Below are 13 crystals that contain iodine with their minimum direct gap, elastic constant C44 and shear modulus, each calculated in SIESTA 5.4.2 using LDA.

```
crystal    structure  minimum direct gap (eV)  C44 (GPa)  shear modulus (GPa)
Mg2PI           P3m1                     1.19          3                  8.8
MgZnPI          P3m1                     0.91          4                  8.1
MgZnAsI         P3m1                     0.48          4                  5.6
AgI         wurtzite                     1.39          4                  5.4
CuAgI2          P3m1                     1.34          5                  7.9
Cs2CdPbI6      Fm-3m                     1.51          6                  9.5
MgI2       CdI2 type                     3.77          7                 11.8
MgI2            R-3m                     3.48          7                 12.1
Li4I3Cl         P3m1                     4.23          8                  4.9
Zn2AsI           R3m                     0.31          9                 17.0
Be2PI           P3m1                     2.96         11                 27.6
Be2AsI          P3m1                     2.50         11                 25.6
MgScS2I        I-4m2                     1.99         11                 10.7
```

As a rule, where the elastic constant C44 is higher, the shear modulus is higher too. Compare Li4I3Cl with Mg2PI: the elastic constant C44 of Li4I3Cl is higher at 8 GPa (against 3 GPa), but its shear modulus of 4.9 GPa is lower than the 8.8 GPa of Mg2PI.